**Lattice parameter a and elastic constant C12 for a set of crystals with the Heusler structure**

For 9 crystals with the Heusler structure, the lattice parameter a and elastic constant C12 were calculated with MACE-MPA-0, using MACE 0.3.16, and the results are collected in the following table.

```
crystal   a (Å)  C12 (GPa)
Li2MgPb  6.8614      21.01
LiMg2Ag  6.6714      33.35
TbZn2Ga  6.6433      48.53
VCd2Rh   6.5435      95.32
Ni2AuSn  6.1833     152.29
Ni2AgSn  6.1777     126.15
FeCoPt2  6.0829     246.96
Ni2CuSn  5.9749     152.23
FeNi2Ir  5.8422     244.15
```

In general, the elastic constant C12 decreases as the lattice parameter a increases, although the correspondence is not strict. Ni2AuSn departs from this tendency. Its lattice parameter a is larger than that of Ni2AgSn (6.1833 Å against 6.1777 Å), yet its elastic constant C12 is higher (152.29 GPa against 126.15 GPa). At the extremes of the table are FeCoPt2, whose elastic constant C12 of 246.96 GPa is the highest elastic constant C12 listed, and Li2MgPb, whose elastic constant C12 of 21.01 GPa is the lowest elastic constant C12. No regular progression of the elastic constant C12 is seen when a single element is replaced by heavier members of its group: Ni2CuSn 152.23 GPa, Ni2AgSn 126.15 GPa, Ni2AuSn 152.29 GPa.